Below are the maximum gap near the Fermi level and maximum atomic spin moment of 13 point defects in crystals that contain silicon. All values come from LDA calculations run in SIESTA 5.4.2. We took structures that had already been relaxed with PBEsol.

| crystal | crystal structure | defect | max. gap near the Fermi level (eV) | max. spin moment of an atom (μB) |
|---|---|---|---|---|
| MgSiN2 | Pna2_1 | C-doped, cell of 32 atoms | 3.30 | 0.575 |
| Mg2SiSnO6 | R3 | Mg-on-Sn antisite, cell of 40 atoms | 3.49 | 0.229 |
| HfSiO4 | I4_1/amd | Re-doped, cell of 48 atoms | 2.31 | 0.719 |
| Zr3Si3N8 | R3 | N vacancy (next to 2 Si), cell of 27 atoms | 0.77 | 0.176 |
| SiGeO4 | Cmmm | N-doped, cell of 24 atoms | 2.20 | 0.721 |
| Mg2SiGeO6 | R3 | Mg vacancy (site 1 of 2), cell of 39 atoms | 4.28 | 0.286 |
| TiSiO4 | C2 | 12.5% N | 2.48 | 0.674 |
| SiO2 | P1 | Si vacancy (site 3 of 4), cell of 23 atoms | 3.41 | 0.679 |
| Si3Ge3N8 | P-6 | C-doped, cell of 28 atoms | 1.93 | 0.672 |
| Mg2SiSnN4 | I-4 | Cu-doped, cell of 32 atoms | 1.53 | 0.433 |
| Si2SnO6 | C2 | In-doped, cell of 36 atoms | 3.15 | 0.139 |
| CdSi2SnO7 | C2 | In-doped, cell of 33 atoms | 2.30 | 0.172 |
| SnSiO4 | Cmmm | Si vacancy, +2% biaxial strain in the (001) plane, cell of 23 atoms | 1.79 | 0.585 |

For this set of crystals, knowing the maximum atomic spin moment tells us little about the maximum gap near the Fermi level. A good pair to compare is the Si vacancy in SiO2 and C-doped Si3Ge3N8. Their maximum atomic spin moments are close, at 0.679 μB and 0.672 μB, while their maximum gaps near the Fermi level are well apart, at 3.41 eV and 1.93 eV.